Computed change in volume per atom and distance to the site's neighbours, point defects in crystals that contain gallium

Calculations with PBEsol in Quantum ESPRESSO gave the change in volume per atom and distance to the site's neighbours shown below for 11 point defects in crystals that contain gallium.

```
crystal      crystal structure                                           defect  change in volume (%)  mean distance to neighbours (Å)
AlGa5N6                   P3m1                                           20% Si                 −1.03                           1.8629
AlGa3In2Sb6               P3m1                       Cd-doped, cell of 36 atoms                 −0.96                           2.7395
Al2Ga3InP6                Pmm2                       Zn-doped, cell of 24 atoms                 −0.48                           2.3436
AlGaInAs3                 Pmm2                                           25% Zn                 −0.44                           2.4401
AlGa7As5P3                  Pm                                         14.3% Si                 −0.33                           2.3979
Ga2SbP                     R3m                       Hg-doped, cell of 32 atoms                  0.82                           2.6445
AlGaIn2N4                 P3m1                       Pb-doped, cell of 48 atoms                  0.97                           2.2128
GaIn4P5                    R3m                                           20% Si                  1.43                           2.5057
GaIn2P3                   P3m1                                         16.7% Ge                  1.82                           2.6475
GaRu                    P4/mmm  25% In, −1.5% biaxial strain in the (001) plane                  4.20                           2.6159
GaHO2                     Pnma                                           25% Pb                 12.18                           2.3127
```

GaHO2 with 25% Pb has the largest change in volume per atom in the table, 12.18 %, and AlGa5N6 with 20% Si the smallest, −1.03 %. The data give no clear link between the distance to the site's neighbours and the change in volume per atom. With a distance to the site's neighbours of 2.3436 Å for Zn-doped Al2Ga3InP6 and 2.3127 Å for GaHO2 with 25% Pb, the two are almost equal in distance to the site's neighbours. Their change in volume per atom, at −0.48 % and 12.18 %, is not.